Calculated values of maximum atomic spin moments follow for 12 crystals that contain cobalt. Method: LDA (VWN). Program: FLEUR. Before these calculations, the structures were relaxed with PBEsol. The mean atomic mass is not a calculated result. It follows from the formula.

```
crystal	mean atomic mass (u)	max. spin moment of an atom (μB)
BeCo (CsCl type)	34.0	0.393
TiAlCoIr (Pmmm)	81.5	0.606
CoRu2 (P6_3/mmc)	87.0	0.900
TaCoNiRu (F-43m)	99.9	1.516
Co2NiPt (I4/mmm)	92.9	1.713
InCoAgPd3 (P3m1)	100.1	1.879
CoNi4Pd5 (P-6m2)	82.6	1.925
Fe2CoNi (Imm2)	57.3	1.958
CoNiPd6 (P4/mmm)	94.5	2.031
MnFeCoPd (P4mm)	69.0	2.596
Fe3CoNiPt (P4mm)	80.0	2.671
Mn2FeCoNi12 (I4/mmm)	58.1	3.022
```

The maximum atomic spin moment of Mn2FeCoNi12 is the largest in the set (3.022 μB). The maximum atomic spin moment of BeCo is the smallest (0.393 μB). The mean atomic mass does not follow the maximum atomic spin moment in any clear way in this set. For crystals that contain iron (4 of them), the average maximum atomic spin moment is 2.562 μB. For the others it is 1.370 μB.